For 10 films with (010) faces, the table gives the ionisation energy, electron affinity and band gap. These are calculated values, obtained with HSE06@PBE in GPAW 26.7.0. Be aware that the structures were not relaxed with the same method. The relaxation was done earlier with PBEsol.

```
crystal          crystal structure                     film  ionisation energy (eV)  electron affinity (eV)  band gap (eV)
Ga2InP3(010)                  Imm2                   17.7 Å                     5.7                   4.192            1.5
AlInP2(010)                     Cm                    4.0 Å                     6.3                   3.395            2.9
Pb2TeS(010)                   C2/m                    4.4 Å                     5.1                   3.077            2.1
SiGeN2O(010)                    Cc                   11.3 Å                     7.5                   3.631            3.9
Al2AsP(010)                 Pmc2_1                   20.4 Å                     5.8                   3.697            2.1
AlGaS3(010)                   C2/m                    3.6 Å                     6.4                   3.816            2.6
Ga2AsP(010)                     Cm                   11.7 Å                     5.6                   3.671            1.9
Ga3InAs2P2(010)                 Cm                    8.0 Å                     5.5                   3.753            1.8
BaSrI2F2(010)               P2_1/m                    9.1 Å                     6.6                   1.472            5.2
InI(010)                         –  12 Å, In at the surface                     4.8                   2.989            1.8
```

Looking down the table, you will see that a larger band gap mostly comes with a higher ionisation energy, although not in every case. The trend does not hold for Ga2InP3(010) compared with Pb2TeS(010). Although Ga2InP3(010) has the higher ionisation energy, 5.7 eV against 5.1 eV, its band gap of 1.5 eV is smaller than the 2.1 eV of Pb2TeS(010). Of all entries, BaSrI2F2(010) has the largest band gap (5.2 eV) and Ga2InP3(010) has the smallest band gap (1.5 eV).